**A comparison of minimum direct gaps in crystals of space group Cm**

Using CP2K with LDA, the minimum direct gaps were calculated for 12 crystals of space group Cm, and the results are collected in the table below. The mean atomic mass does not come from the calculations, since it is fixed by the chemical formula.

\begin{tabular}{lrr}
\hline
crystal & minimum direct gap (eV) & mean atomic mass (u) \\
\hline
ZrGePb2N4 & 2.3 & 79.29 \\
ScGaN2 & 2.0 & 35.67 \\
VInN2Cl2 & 1.4 & 44.11 \\
AlGa2InAsP3 & 1.3 & 56.14 \\
Sn4SeS7 & 1.0 & 64.85 \\
Cd3SeS2 & 0.7 & 80.05 \\
GaIn2P3 & 0.6 & 65.38 \\
GaB3AsN3 & 0.5 & 27.39 \\
GaAlSb2 & 0.4 & 85.06 \\
GeSnTe2 & 0.3 & 111.63 \\
Sb2As2Te3S3 & 0.3 & 87.23 \\
Si3C5 & 0.2 & 18.04 \\
\hline
\end{tabular}

The largest minimum direct gap is found for ZrGePb2N4 and the smallest for Si3C5, with values of 2.3 eV and 0.2 eV. For this set of crystals, the minimum direct gap does not follow the mean atomic mass in any obvious way. Although the mean atomic mass of ZrGePb2N4 (79.29 u) is almost equal to that of Cd3SeS2 (80.05 u), the minimum direct gap differs clearly: 2.3 eV against 0.7 eV.